## Table of density, formation energy and mean nearest-neighbour distance, crystals that contain mercury

This table covers 14 crystals that contain mercury. The columns give density, formation energy and mean nearest-neighbour distance, calculated with PBEsol in VASP 6.6.1. The mean atomic mass comes from the formula, not from the calculations. Limitation: the calculations do not establish that each crystal can be made. Some are purely hypothetical.

| crystal | structure | density (g/cm³) | formation energy (eV/atom) | mean nearest-neighbour distance (Å) | mean atomic mass (u) |
|---|---|---|---|---|---|
| CoHg5O6 | P3m1 | 10.049 | -0.27 | 2.0825 | 96.49 |
| Zn3HgS4 | P6_3mc | 5.279 | -0.64 | 2.3502 | 65.62 |
| Zn3CdHg2Te3Se3 | P31m | 6.516 | -0.33 | 2.5906 | 110.79 |
| Hg5TeSeS3 | R3m | 7.766 | -0.15 | 2.5916 | 130.57 |
| Mg4ZnHgAs4 | P3m1 | 5.335 | -0.40 | 2.6683 | 66.29 |
| InAu2HgSn | P-6m2 | 12.049 | -0.14 | 2.7944 | 165.61 |
| HgTe | wurtzite | 7.866 | -0.14 | 2.8215 | 164.09 |
| Mg3HgTe2Se2 | Pmmm | 5.970 | -0.72 | 2.8278 | 85.83 |
| Au3Hg2 | C2/m | 17.835 | 0.05 | 2.8965 | 198.42 |
| KHgSb | P6_3/mmc | 5.897 | -0.37 | 3.1047 | 120.48 |
| LaAlHg2 | Heusler | 9.981 | -0.44 | 3.1291 | 141.77 |
| Hg2SnPb | Cmmm | 11.582 | 0.00 | 3.1604 | 181.77 |
| Sr3Ca3Hg4 | Amm2 | 6.104 | -0.49 | 3.2604 | 118.55 |
| La2Hg | I4/mmm | 8.866 | -0.36 | 3.2964 | 159.47 |

Crystals with a higher mean atomic mass mostly have a higher formation energy as well. LaAlHg2 does not follow this. Its mean atomic mass is higher than that of CoHg5O6, 141.77 u against 96.49 u. Yet its formation energy is lower: -0.44 eV/atom against -0.27 eV/atom.